## Reading a table of point defects in crystals that contain arsenic: defect formation energy and maximum gap near the Fermi level

Consider the following 16 point defects in crystals that contain arsenic. Their defect formation energy and maximum gap near the Fermi level were calculated using Quantum ESPRESSO at the PBE level, and the results are given in the table.

```
crystal      crystal structure                                                                              defect  defect formation energy (eV)  max. gap near the Fermi level (eV)
Al2AsP                    P3m1                                 Al vacancy (next to 3 As and 1 P), cell of 35 atoms                         4.013                               1.378
Ga6AsP5                   Pmm2                                    As-on-P antisite (site 3 of 3), cell of 24 atoms                         0.205                               1.246
KMgAs                   P4/nmm                                                         K vacancy, cell of 23 atoms                         1.746                               1.225
LiBeAs                  P4/nmm                                                        Li vacancy, cell of 47 atoms                         1.386                               1.069
BAs                   wurtzite                                                  B-on-As antisite, cell of 36 atoms                         2.323                               0.968
AlGa2As3                 I-4m2  As vacancy (next to 4 Ga), +1% biaxial strain in the (001) plane, cell of 29 atoms                         3.333                               0.820
Ga2AsP                     R3m                                                  P-on-As antisite, cell of 28 atoms                        -0.185                               0.775
GeAsSe                       –                                   Ge vacancy (site 2 of 2), sheet, cell of 23 atoms                         2.242                               0.763
In2AsP                     R3m                                                        As vacancy, cell of 27 atoms                         2.272                               0.734
Al3GaAs2P2                  Pm                                    P-on-Al antisite (site 3 of 3), cell of 32 atoms                         2.761                               0.660
Al4AsP3                  P-43m                                                 As-on-Al antisite, cell of 32 atoms                         2.532                               0.572
AlIn2As2P                   Cm                          P-on-As antisite (next to 2 Al and 2 In), cell of 36 atoms                        -0.067                               0.450
AlInAsP                     Pm                                          Al vacancy (site 2 of 3), cell of 23 atoms                         3.918                               0.420
Al2SbAs                     Cm                                          As vacancy (site 1 of 2), cell of 31 atoms                         3.637                               0.295
Ga2In2AsN3                  Pm                                                        As vacancy, cell of 31 atoms                         1.449                               0.262
Al12Sb2AsP9                 Cm                                    P-on-Al antisite (site 8 of 8), cell of 24 atoms                         2.909                               0.213
```

Setting the maximum gap near the Fermi level against the defect formation energy, we find no consistent pattern in these crystals. No crystal in the table exceeds the defect formation energy of the Al vacancy in Al2AsP, which is 4.013 eV, and none falls below that of the P-on-As antisite in Ga2AsP, which is -0.185 eV.